Calculations with MEAM in LAMMPS 22 Jul 2025 give the shear modulus and transverse speed of sound of the 12 elemental crystals shown in the table.

```
crystal        shear modulus (GPa)  transverse speed of sound (km/s)
Co (bcc)                     79.22                             2.993
Si (P6_3/mmc)                86.89                             6.118
Zr (hcp)                     38.76                             2.434
Nb (bcc)                     31.96                             1.931
V (bcc)                      52.25                             2.888
Co (Fd-3m)                   88.19                             3.218
Cr (bcc)                    124.31                             4.149
C (P6_3/mmc)                298.77                             9.182
C (diamond)                 291.41                             9.064
Pd (P6_3/mmc)                51.72                             2.075
Mg (R-3m)                    18.75                             3.281
Zr (P6/mmm)                  26.32                             2.015
```

In general, the higher the transverse speed of sound, the higher the shear modulus, although the trend is not strict. An exception: Mg has a higher transverse speed of sound than Pd (3.281 km/s and 2.075 km/s), but the shear modulus of Mg, 18.75 GPa, is lower than that of Pd, 51.72 GPa. The highest shear modulus in the table belongs to C (P6_3/mmc), with 298.77 GPa. The lowest belongs to Mg, with 18.75 GPa.